## Table of maximum zone-centre phonon frequency without LO shift and formation energy for crystals that contain chlorine

We look at 12 crystals that contain chlorine in this table. The maximum zone-centre phonon frequency without LO shift and formation energy were calculated with PET-OMAD-S, using UPET. Unlike the other columns, the mean atomic mass depends only on the formula.

\begin{tabular}{lrrr}
\hline
crystal & max. phonon at Γ, no LO shift (cm⁻¹) & formation energy (eV/atom) & mean atomic mass (u) \\
\hline
NaLiCl2 (Amm2) & 384.09 & -1.77 & 25.21 \\
K2TiBr2Cl4 (Imm2) & 338.28 & -1.76 & 47.52 \\
Ca6P3Br2Cl (P31m) & 289.08 & -1.62 & 44.05 \\
Mg4PCl5 (P-62m) & 380.25 & -1.48 & 30.54 \\
Rb3Sb2Cl9 (P321) & 294.14 & -1.42 & 58.50 \\
Cs2PtCl4 (P4/mmm) & 330.33 & -1.42 & 86.10 \\
Cs2Tl2BrCl5 (I4mm) & 214.79 & -1.33 & 93.17 \\
Li2AuCl3 (P-3m1) & 383.67 & -1.12 & 52.87 \\
Sc3C2Cl (P-3m1) & 600.64 & -1.07 & 32.39 \\
NaAuCl2 (Amm2) & 199.67 & -0.77 & 72.72 \\
Ag2ICl (P3m1) & 187.05 & -0.34 & 94.52 \\
Cd2SbCl (R3m) & 188.07 & -0.26 & 95.51 \\
\hline
\end{tabular}

In most cases a higher maximum zone-centre phonon frequency without LO shift goes with a lower mean atomic mass. Take Cs2PtCl4 and Ca6P3Br2Cl. The maximum zone-centre phonon frequency without LO shift of Cs2PtCl4 is higher, 330.33 cm⁻¹ against 289.08 cm⁻¹. But its mean atomic mass is higher, 86.10 u against 44.05 u.